Crystals of space group Pmmm that contain nitrogen: Debye temperature, lattice parameter a, Poisson's ratio and longitudinal speed of sound

Using MACE-MPA-0 as implemented in MACE, the Debye temperature, lattice parameter a, Poisson's ratio and longitudinal speed of sound were calculated for 9 crystals of space group Pmmm that contain nitrogen. The results are shown below.

| crystal | elastic Debye temperature (K) | a (Å) | Poisson's ratio | longitudinal speed of sound (km/s) |
|---|---|---|---|---|
| Ti3MoN4 | 685.63 | 3.01 | 0.3139 | 8.411 |
| Ti3NbN4 | 742.30 | 3.02 | 0.2707 | 8.571 |
| HfTi2CrN4 | 551.02 | 3.08 | 0.2898 | 6.534 |
| ZrHfTi2N4 | 605.80 | 3.14 | 0.2846 | 7.385 |
| Zr2TiNbN4 | 603.38 | 3.16 | 0.3139 | 7.817 |
| ZrHf3N4 | 476.13 | 3.22 | 0.2968 | 6.066 |
| YSc3In2N6 | 631.14 | 3.29 | 0.2300 | 7.511 |
| YScInN3 | 609.79 | 3.33 | 0.2289 | 7.353 |
| Y3ScIn2N6 | 557.05 | 3.39 | 0.2275 | 6.814 |

If we order the crystals by Poisson's ratio, the lattice parameter a mostly falls along the list. Check Zr2TiNbN4 and Ti3NbN4 for yourself. Zr2TiNbN4 has the higher Poisson's ratio (0.3139, against 0.2707 for Ti3NbN4), yet its lattice parameter a (3.16 Å) is larger than that of Ti3NbN4 (3.02 Å). The lattice parameter a ranges from 3.01 Å for Ti3MoN4 up to 3.39 Å for Y3ScIn2N6. A mean lattice parameter a of 3.34 Å is found for the 3 crystals that contain indium, and one of 3.10 Å for the rest.